### The net spin moment per atom and density of states near the Fermi level of crystals that contain iron from calculation

The table lists the net spin moment per atom and density of states near the Fermi level of 8 crystals that contain iron, calculated with PBE in GPAW 26.7.0. Values of the mean atomic mass were taken from the formula of each crystal rather than from the calculations.

\begin{tabular}{lrrrr}
\hline
crystal & structure & mean atomic mass (u) & net moment per atom (μB) & DOS within 0.2 eV of the Fermi level (states/eV per atom) \\
\hline
FeCoB2 & P2\_1/m & 34 & 0.27 & 0.647 \\
Ba2NbFeO6 & Amm2 & 52 & 0.43 & 0.229 \\
MgFeO2 & P4/mmm & 28 & 0.73 & 0.438 \\
FeNi2Ir & Pmm2 & 91 & 1.06 & 1.155 \\
FeCo3Ni3Pt & P4mm & 75 & 1.27 & 1.128 \\
Fe4Ni3 & C2/m & 57 & 1.73 & 1.028 \\
Fe3CoNi2 & P4/mmm & 57 & 1.77 & 0.862 \\
Mn4FeNi5 & P4/mmm & 57 & 2.12 & 0.715 \\
\hline
\end{tabular}

Across the table, the density of states near the Fermi level and the mean atomic mass mostly increased together. Against this tendency, the density of states near the Fermi level of FeCoB2 (0.647 states/eV per atom) exceeded that of Ba2NbFeO6 (0.229 states/eV per atom), while the mean atomic mass of FeCoB2, at 34 u, was lower than that of Ba2NbFeO6, at 52 u. Of the crystals listed, FeNi2Ir had the highest density of states near the Fermi level (1.155 states/eV per atom) and Ba2NbFeO6 the lowest (0.229 states/eV per atom). For the 5 crystals that contain nickel, the mean density of states near the Fermi level came to 0.978 states/eV per atom. For the remaining crystals it came to 0.438 states/eV per atom.